## On the change in volume per atom and distance to the site's neighbours of point defects in crystals that contain titanium

This table collects calculated values of change in volume per atom and distance to the site's neighbours for 15 point defects in crystals that contain titanium. The calculations used GFN1-xTB as implemented in tblite.

```
crystal  crystal structure                      defect  change in volume (%)  mean distance to neighbours (Å)
Ti4CN3                Cmmm                     16.7% F                 2.958                           2.1911
Ti3CN2               P-3m1                     5.56% B                 0.697                           2.1420
Ti4C3N                R-3m   S-doped, cell of 32 atoms                 3.868                           2.3123
Ti4WC5                R-3m                     6.67% P                 3.678                           2.3315
Ti4O5                 I4/m  Cd-doped, cell of 36 atoms                 0.509                           2.5219
TiN              rock salt  As-doped, cell of 32 atoms                 2.978                           2.3478
TiC              rock salt  Bi-doped, cell of 32 atoms                 1.640                           2.2326
Ti6CN5                C2/m                       10% O                 0.596                           2.1511
HfTi4N5               R-3m                       20% C                 1.778                           2.1130
Ti2CN                 R-3m                       25% P                 8.357                           2.3082
HfTi6N7             I4/mmm                     14.3% S                12.911                           2.6468
Ti                     hcp                    3.12% Ga                -1.357                           2.9612
TiS2                 Fd-3m  Ta-doped, cell of 48 atoms                -2.158                           2.3901
Ti8C5                 R-3m                        5% P                 2.285                           2.3085
Ti3N2                 R-3c                       25% C                 1.506                           2.1179
```

The distance to the site's neighbours is largest for Ti with 3.12% Ga (2.9612 Å). It is smallest for HfTi4N5 with 20% C (2.1130 Å). In these data, the change in volume per atom and the distance to the site's neighbours appear unrelated.